Below are 11 antimony-doped crystals that contain tin with their distance to the site's neighbours, density of states near the Fermi level and substitution energy. All values come from r2SCAN calculations run in VASP 6.6.1.

\begin{tabular}{lrrrrr}
\hline
crystal & crystal structure & defect & mean distance to neighbours (Å) & DOS within 0.4 eV of the Fermi level (states/eV per atom) & substitution energy (eV) \\
\hline
Si3GeSnC3 & P3m1 & Sb-doped, cell of 32 atoms & 2.6599 & 0.16 & 1.8 \\
CdSnSe2 & P4/mmm & Sb-doped, cell of 32 atoms & 2.9376 & 0.17 & 1.5 \\
SnC & R-3m & Sb-doped, cell of 28 atoms & 2.2321 & 0.19 & 1.2 \\
SiGe3Sn2 & P3m1 & Sb-doped, cell of 24 atoms & 2.6583 & 0.19 & 0.6 \\
Si7Ge3Sn2 & P3m1 & Sb-doped, cell of 36 atoms & 2.5762 & 0.19 & 0.6 \\
MgCu4Sn & F-43m & Sb-doped, cell of 24 atoms & 2.9522 & 0.14 & 0.3 \\
Hf2SnC & P6\_3/mmc & Sb-doped, cell of 32 atoms & 3.1918 & 0.34 & 0.1 \\
Ge4SnC & P3m1 & Sb-doped, cell of 24 atoms & 2.5965 & 0.18 & 0.1 \\
CuSn & NiAs type & Sb-doped, cell of 32 atoms & 2.6901 & 0.31 & 0.1 \\
IrSn2 & fluorite & Sb-doped, cell of 24 atoms & 2.7370 & 0.39 & 0.0 \\
AuSnBi & P3m1 & Sb-doped, cell of 27 atoms & 2.7379 & 0.49 & 0.0 \\
\hline
\end{tabular}

Among the 3 crystals that contain silicon, the substitution energy averages 1.0 eV. The other crystals average 0.4 eV. There is a general tendency for the substitution energy to be lower in crystals where the density of states near the Fermi level is higher. Sb-doped SnC and Sb-doped MgCu4Sn break the pattern. Sb-doped SnC has the higher density of states near the Fermi level, 0.19 states/eV per atom to 0.14 states/eV per atom, but its substitution energy is higher, 1.2 eV to 0.3 eV. Likewise, Sb-doped SiGe3Sn2 has a higher density of states near the Fermi level than Sb-doped Ge4SnC (0.19 states/eV per atom against 0.18 states/eV per atom) but a substitution energy that is higher (0.6 eV against 0.1 eV). The pure elements serve as the reservoir for added or removed atoms, and all defects are neutral.